Crystals of space group P4/mmm that contain oxygen: net spin moment per atom and density of states near the Fermi level

In the table, 9 crystals of space group P4/mmm that contain oxygen are given with their net spin moment per atom and density of states near the Fermi level, which were obtained from LDA (VWN) calculations in FLEUR MaX-R8.1. The crystal structures had been relaxed with r2SCAN before these calculations.

```
crystal,net moment per atom (μB),DOS within 0.2 eV of the Fermi level (states/eV per atom)
TaRuPb2O6,0.0,0.4
CaNiO2,0.1,0.7
SrCaRu2O6,0.3,0.7
NbFePb2O6,0.4,0.3
TaFePb2O6,0.4,0.3
Ba2NbFeO6,0.4,0.3
CaCrO2,0.7,0.8
CdCoO2,0.7,1.2
CaMnO2,0.8,0.4
```

Between net spin moment per atom and density of states near the Fermi level, no clear connection can be made out for these crystals. The mean net spin moment per atom is 0.3 μB for the 3 crystals that contain lead and 0.5 μB for all others. The largest net spin moment per atom in the table is found for CaMnO2 (0.8 μB), the smallest for TaRuPb2O6 (0.0 μB).